# Point defects in crystals that contain silicon compared by change in volume per atom and substitution energy

Calculated values only: change in volume per atom and substitution energy of 14 point defects in crystals that contain silicon, obtained with MACE at the MACE-MPA-0 level.

| crystal | crystal structure | defect | change in volume (%) | substitution energy (eV) |
|---|---|---|---|---|
| Si2GeC | Pmm2 | Co-doped, cell of 32 atoms | -4.4 | -1.334 |
| SmMn2Si2 | I4/mmm | As-doped, cell of 25 atoms | 0.4 | -0.140 |
| TaSiC2 | P3m1 | Nb-doped, cell of 48 atoms | 0.1 | 0.060 |
| ZrNi2Si2 | I4/mmm | Co-doped, cell of 25 atoms | -0.2 | 0.072 |
| SiGe2C | P3m1 | Ga-doped, cell of 36 atoms | -0.6 | 0.210 |
| SiGe | P-6m2 | Ga-doped, cell of 72 atoms | 0.3 | 0.259 |
| TiNiSi4 | R-3m | Ge-doped, cell of 24 atoms | 1.1 | 0.271 |
| Pd2Si | P-62m | Zn-doped, cell of 27 atoms | 0.6 | 1.089 |
| Si11Ge | P3m1 | In-doped, cell of 48 atoms | 1.0 | 1.162 |
| LaRu3Si2 | P6/mmm | Ba-doped, cell of 54 atoms | 0.6 | 1.641 |
| HfTiSi2 | P2_1/m | Mn-doped, cell of 32 atoms | -1.2 | 1.702 |
| BaSiN2 | Cmce | C-doped, cell of 32 atoms | 0.8 | 2.834 |
| SiO2 | P3_121 | Ga-doped, cell of 27 atoms | 5.4 | 4.853 |
| Si2N2O | Cmc2_1 | Rh-doped, cell of 30 atoms | 1.8 | 7.668 |

A higher substitution energy tends to come with a larger change in volume per atom in this set. Compare Mn-doped HfTiSi2 with As-doped SmMn2Si2. The substitution energy of Mn-doped HfTiSi2 is 1.702 eV, that of As-doped SmMn2Si2 -0.140 eV, and yet the change in volume per atom of Mn-doped HfTiSi2 (-1.2 %) is smaller than that of As-doped SmMn2Si2 (0.4 %). The change in volume per atom ranges from -4.4 % for Co-doped Si2GeC to 5.4 % for Ga-doped SiO2. Mean change in volume per atom: -1.6 % for the 3 crystals that contain carbon, 1.0 % for all others. The defects are neutral. Their energies are for atoms exchanged with the pure elements.